The table lists the minimum direct gap, ionisation energy and electron affinity of 21 films that contain sulfur, calculated with LDA in SIESTA 5.4.2. All structures come from an earlier relaxation with PBEsol.

| crystal | crystal structure | film | minimum direct gap (eV) | ionisation energy (eV) | electron affinity (eV) |
|---|---|---|---|---|---|
| Na3LiS4(11-20) | P-6m2 | 4.3 Å | 1.61 | 3.9 | 2.3 |
| SnPbSeS(11-20) | R3m | 6.3 Å | 0.67 | 4.4 | 4.1 |
| Mg5TeS4(100) | I-4m2 | 4.1 Å | 1.32 | 4.6 | 3.2 |
| Pb2SeS(110) | P4/mmm | 9.0 Å | 0.62 | 4.6 | 4.0 |
| GeSnSeS(11-20) | R3m | 6.0 Å | 0.68 | 4.7 | 4.2 |
| Na2PS3(110) | C2/m | 5.6 Å | 3.13 | 4.8 | 2.0 |
| NaLiS2(010) | C2/m | 9.2 Å | 1.42 | 4.9 | 3.7 |
| Li2ScBiS4(010) | C2/m | 5.7 Å | 0.60 | 4.9 | 4.3 |
| BiS2(001) | C2/m | 13.2 Å | 1.24 | 5.0 | 4.0 |
| HgS(10-10) | P6_3mc | 3.6 Å | 0.82 | 5.0 | 4.2 |
| HfSO(001) | P2_13 | 8.4 Å | 2.37 | 5.2 | 3.2 |
| Hg4TeSeS2(010) | Cm | 6.5 Å | 1.14 | 5.4 | 4.2 |
| AgBi2S3Cl(010) | P2_1/m | 6.0 Å | 0.98 | 5.4 | 4.5 |
| GaCuS2(11-20) | P3m1 | 5.6 Å | 0.97 | 5.6 | 4.6 |
| Mg2TeS(11-20) | P3m1 | 4.3 Å | 2.52 | 5.8 | 3.3 |
| InTlS2(11-20) | P6_3/mmc | 3.8 Å | 1.89 | 5.9 | 4.0 |
| ZnCd3Se2S2(010) | Cm | 6.2 Å | 2.13 | 6.1 | 4.0 |
| LiGaS2(100) | Pmn2_1 | 13.3 Å | 2.33 | 6.1 | 3.9 |
| ZnHgS2(11-20) | P3m1 | 3.9 Å | 2.60 | 6.1 | 3.5 |
| Zn4CdS5(11-20) | R3m | 5.8 Å | 2.64 | 6.4 | 3.7 |
| Na2SO4(010) | Fddd | 9.8 Å | 4.37 | 6.7 | 2.3 |

Where the electron affinity is larger, the minimum direct gap is usually smaller. One exception is Zn4CdS5(11-20). It has a larger electron affinity than Na3LiS4(11-20), 3.7 eV against 2.3 eV, but a larger minimum direct gap, 2.64 eV against 1.61 eV. A mean electron affinity of 2.6 eV holds for the 4 crystals that contain sodium, and one of 3.9 eV for the others. Of the crystals listed, GaCuS2(11-20) has the largest electron affinity, at 4.6 eV, and Na2PS3(110) the smallest, at 2.0 eV.